### Films that contain titanium: surface energy and mean nearest-neighbour distance

I ran SevenNet-l3i5 calculations in SevenNet on 16 films that contain titanium, and the table below collects their surface energy and mean nearest-neighbour distance.

\begin{tabular}{lrrrr}
\hline
crystal & crystal structure & film & surface energy (J/m²) & mean nearest-neighbour distance (Å) \\
\hline
Ti3Sn(10-11) & P6\_3/mmc & 6.9 Å & 1.40 & 2.76 \\
TiGa3(100) & I4/mmm & 7.5 Å & 1.22 & 2.69 \\
Ti2AlCu(110) & Pmmm & 9.2 Å & 1.40 & 2.69 \\
TiSe(10-10) & NiAs type & 5.8 Å & 0.42 & 2.58 \\
ZrTiSi2(010) & Pmc2\_1 & 15.5 Å & 2.04 & 2.54 \\
HfTiSi2(010) & Pmc2\_1 & 15.4 Å & 2.12 & 2.52 \\
TiCoAuMo(110) & P4mm & 4.5 Å & 1.65 & 2.50 \\
TiMoSi2(100) & Pmn2\_1 & 7.9 Å & 1.58 & 2.47 \\
TiS(11-20) & WC type & 6.5 Å & 1.36 & 2.44 \\
TiNiGe(010) & Pnma & 7.5 Å & 1.76 & 2.43 \\
TiMoP2(010) & Imm2 & 8.3 Å & 2.02 & 2.43 \\
TiNiSi4(11-20) & R-3m & 7.3 Å & 1.47 & 2.39 \\
LaTiO3(001) & Pnma & 11.0 Å & 0.88 & 2.05 \\
TiNbN2(11-20) & P3m1 & 4.8 Å & 1.13 & 1.94 \\
TiO2(001) & P4\_2/mnm & 5.9 Å & 0.90 & 1.80 \\
TiSiN2O(010) & Cc & 5.8 Å & 1.45 & 1.69 \\
\hline
\end{tabular}

The surface energy is highest for HfTiSi2(010) and lowest for TiSe(10-10), at 2.12 J/m² and 0.42 J/m² respectively. In this table, the mean nearest-neighbour distance and the surface energy show no clear relation. The 5 crystals that contain silicon have a mean surface energy of 1.73 J/m². The others average 1.29 J/m².